Calculated density of states near the Fermi level and defect formation energy for iridium vacancies in crystals that contain silicon

The values in this table are density of states near the Fermi level and defect formation energy for 10 iridium vacancies in crystals that contain silicon, calculated in VASP at the r2SCAN level.

```
crystal      crystal structure                                      defect  DOS within 0.4 eV of the Fermi level (states/eV per atom)  defect formation energy (eV)
Pt3IrSi4                    Pm                Ir vacancy, cell of 31 atoms                                                       0.19                         2.121
Pd2PtIrSi4                  Pm                Ir vacancy, cell of 31 atoms                                                       0.21                         2.594
CoIrSi4                 P4/mmm                Ir vacancy, cell of 23 atoms                                                       0.30                         3.269
LaIrSi3                   I4mm                Ir vacancy, cell of 24 atoms                                                       0.32                         4.029
Zr2PtIr3Si4              P-4m2  Ir vacancy (5-fold site), cell of 39 atoms                                                       0.35                         2.733
Sc4Ir7Si6                Im-3m  Ir vacancy (6-fold site), cell of 33 atoms                                                       0.44                         5.765
ZrTaIr2Si2              Pmn2_1  Ir vacancy (site 2 of 2), cell of 23 atoms                                                       0.48                         3.106
ThIr2Si2                P4/nmm  Ir vacancy (4-fold site), cell of 29 atoms                                                       0.48                         2.706
La2CuIr4Si3              P-4m2  Ir vacancy (site 2 of 3), cell of 29 atoms                                                       0.49                         2.648
TiIrSi2                 Pmc2_1                Ir vacancy, cell of 31 atoms                                                       0.51                         1.785
```

The Ir vacancy in TiIrSi2 has the highest density of states near the Fermi level, at 0.51 states/eV per atom, while the Ir vacancy in Pt3IrSi4 has the lowest, at 0.19 states/eV per atom. The density of states near the Fermi level does not say much about the defect formation energy here. The two do not follow any clear pattern. Among the crystals, 3 contain platinum. Their average density of states near the Fermi level is 0.25 states/eV per atom, against 0.43 states/eV per atom for the rest of the table. For clarity, these are neutral defects, and the energies assume atoms are exchanged with the pure elements.